### The formation energy, density and volume per atom of crystals of space group Amm2, as calculated

Here are 13 crystals of space group Amm2 with their formation energy, density and volume per atom, calculated with PBE using CP2K. Keep in mind that the mean atomic mass comes from the formula, not from the calculations. One caveat: calculations like these can't show that every crystal here can be made, and some exist only on paper.

| crystal | formation energy (eV/atom) | density (g/cm³) | volume per atom (Å³) | mean atomic mass (u) |
|---|---|---|---|---|
| PdPtSi | -0.6246 | 12.43 | 14.7 | 109.86 |
| Sc3Hf3FeTe2 | -0.5392 | 8.44 | 21.4 | 109.04 |
| KScHf2Se6 | -1.2076 | 5.29 | 28.7 | 91.49 |
| AlIn3As4 | -0.2897 | 4.94 | 28.2 | 83.89 |
| Zr4In2FeCo2Ni | -0.3322 | 7.99 | 17.2 | 82.69 |
| Ta2Nb3N5 | -1.2606 | 10.83 | 10.9 | 71.07 |
| KSn2BiO6 | -1.2942 | 6.65 | 14.5 | 58.15 |
| HfTiSn2O6 | -2.3986 | 6.71 | 13.8 | 55.98 |
| CaTi2PbTeO5 | -2.3033 | 5.16 | 17.7 | 55.06 |
| WMoO5 | -2.0093 | 6.40 | 13.3 | 51.40 |
| ZrTiSi4 | -0.6143 | 4.46 | 15.6 | 41.91 |
| SrTiO3 | -3.1567 | 4.90 | 12.4 | 36.70 |
| B4AsP2N | -0.1227 | 3.71 | 10.9 | 24.26 |

Of all the crystals here, PdPtSi has the highest density (12.43 g/cm³) and B4AsP2N the lowest (3.71 g/cm³). Broadly speaking, a crystal with a higher density also has a higher mean atomic mass, but the pattern is not strict. HfTiSn2O6 and AlIn3As4 go the other way. The density is 6.71 g/cm³ for HfTiSn2O6 and 4.94 g/cm³ for AlIn3As4, so higher for HfTiSn2O6, but the mean atomic mass of HfTiSn2O6 is lower, 55.98 u against 83.89 u. AlIn3As4 has the heavier atoms, yet it is less dense than HfTiSn2O6. The reason is that its atoms take up more room, 28.2 Å³ per atom against 13.8 Å³, and density is mean atomic mass divided by volume per atom. Ta2Nb3N5 and KScHf2Se6 are another exception: Ta2Nb3N5 has the higher density (10.83 g/cm³ against 5.29 g/cm³), yet its mean atomic mass is lower than that of KScHf2Se6 (71.07 u against 91.49 u). The lower density of KScHf2Se6 comes entirely from the space its atoms occupy. Each takes 28.7 Å³ on average, while those of Ta2Nb3N5 take 10.9 Å³, and this difference outweighs the heavier atoms of KScHf2Se6. With 4.94 g/cm³ for AlIn3As4 and 4.90 g/cm³ for SrTiO3, the density is close, but the mean atomic mass comes out at 83.89 u and 36.70 u respectively.